Table of minimum direct gaps for a set of crystals that contain oxygen

Using FLEUR MaX-R8.1 with revPBE, we computed the minimum direct gaps for a set of 12 crystals that contain oxygen, listed in the table that follows. All calculations start from structures relaxed earlier with PBE. The mean atomic mass in the table is not a calculated result but follows directly from each formula.

| crystal | structure | minimum direct gap (eV) | mean atomic mass (u) |
|---|---|---|---|
| BaSn2PbO6 | P4/mmm | 1.518 | 68 |
| Ba2ZrSnO6 | P4/mmm | 2.386 | 58 |
| CaHfO3 | cubic perovskite | 3.987 | 53 |
| Ba2ZrTiO6 | Fm-3m | 2.346 | 51 |
| Zn4S3O | P-43m | 1.169 | 47 |
| GaInO3 | R32 | 1.656 | 47 |
| SrZrO3 | cubic perovskite | 3.660 | 45 |
| CaSnO3 | cubic perovskite | 2.388 | 41 |
| NaNbO2 | P6_3/mmc | 1.633 | 37 |
| SrTiO3 | R3m | 2.667 | 37 |
| SrTiO3 | I4/mcm | 1.929 | 37 |
| LiNiIO6 | P312 | 1.270 | 32 |

CaHfO3 stands out with the largest minimum direct gap in the table (3.987 eV), and Zn4S3O has the smallest minimum direct gap (1.169 eV). There is no clear link between the minimum direct gap and the mean atomic mass in these results.

The mean minimum direct gap is 2.797 eV among the 3 crystals that contain zirconium and 2.024 eV among the rest. Ba2ZrSnO6 and CaSnO3 have nearly the same minimum direct gap (2.386 eV and 2.388 eV), but their values of mean atomic mass differ clearly: 58 u against 41 u.